We ran HSE06@PBE calculations in GPAW for 12 point defects in crystals that contain silicon. The table gives the resulting maximum atomic spin moment and maximum gap near the Fermi level for each of them. Structural relaxation was done in a separate step with PBEsol, ahead of these calculations.

```
crystal    crystal structure                                      defect  max. spin moment of an atom (μB)  max. gap near the Fermi level (eV)
Tl2SiF6                Fm-3m                 F vacancy, cell of 35 atoms                              0.13                               4.217
Al2SiO5                  P-1  Si vacancy (site 1 of 2), cell of 31 atoms                              0.52                               3.837
SiO2                  P3_221                                     5.56% N                              0.28                               3.722
In2SiGeO7                 Cm                                    16.7% Mg                              0.18                               3.210
Si5GeN8                   Pm                                     12.5% C                              0.22                               2.497
Y2Si2O7                 C2/m                Si vacancy, cell of 32 atoms                              0.60                               2.409
Si3GeO8                 Cmmm                   P-doped, cell of 24 atoms                              0.34                               2.196
Si2GeN4                   Pm                   S-doped, cell of 28 atoms                              0.07                               2.145
SnSiO4                C222_1                  Bi-doped, cell of 24 atoms                              0.17                               2.042
MgZnSi2N4               P2_1   N vacancy (site 4 of 4), cell of 31 atoms                              0.14                               1.959
Ge2SiN4                   Pm   N vacancy (site 2 of 8), cell of 41 atoms                              0.17                               1.501
MgSiO3                  C2/m                                      25% Sb                              0.23                               1.483
```

The maximum gap near the Fermi level spans from 1.483 eV for MgSiO3 with 25% Sb up to 4.217 eV for the F vacancy in Tl2SiF6. In this table, the maximum gap near the Fermi level and the maximum atomic spin moment show no clear relation to each other. Of all the crystals, 4 contain nitrogen. Their mean maximum gap near the Fermi level is 2.026 eV, against 2.889 eV for the remaining ones.